Calculated ionisation energy, minimum direct gap and electron affinity of films that contain aluminium

We calculated the ionisation energy, minimum direct gap and electron affinity of 8 films that contain aluminium using PBEsol+D3(BJ) as implemented in VASP. The table below collects the values. The calculations started from structures that had already been relaxed with PBE.

```
crystal          crystal structure    film  ionisation energy (eV)  minimum direct gap (eV)  electron affinity (eV)
Al2InP2N(11-20)               P3m1   3.7 Å                     5.8                     2.16                   3.715
Al2CS(11-20)                   R3m   8.7 Å                     4.6                     0.80                   4.060
Al2Ga3As5(100)                Imm2   8.1 Å                     5.2                     1.08                   4.073
Al2InN3(11-20)                P3m1   9.8 Å                     5.3                     1.11                   4.166
Al6SbAs4P(010)                  Cm  18.4 Å                     5.2                     1.19                   4.436
AlInO3(010)                     Cc  12.3 Å                     6.6                     2.05                   4.521
AlGa2As2N(100)               I-4m2   3.8 Å                     4.9                     0.38                   4.531
AlInAs2(11-20)                 R3m   6.3 Å                     5.2                     0.59                   4.750
```

The highest ionisation energy belonged to AlInO3(010) (6.6 eV), the lowest to Al2CS(11-20) (4.6 eV). The ionisation energy and the minimum direct gap tended to go up together in this table. One exception was Al2InN3(11-20) compared with Al6SbAs4P(010). Its ionisation energy was higher, at 5.3 eV versus 5.2 eV, but its minimum direct gap, at 1.11 eV, was smaller than the 1.19 eV of Al6SbAs4P(010). Averaged over the 4 crystals that contain indium, the ionisation energy came to 5.7 eV. For the others it was 5.0 eV.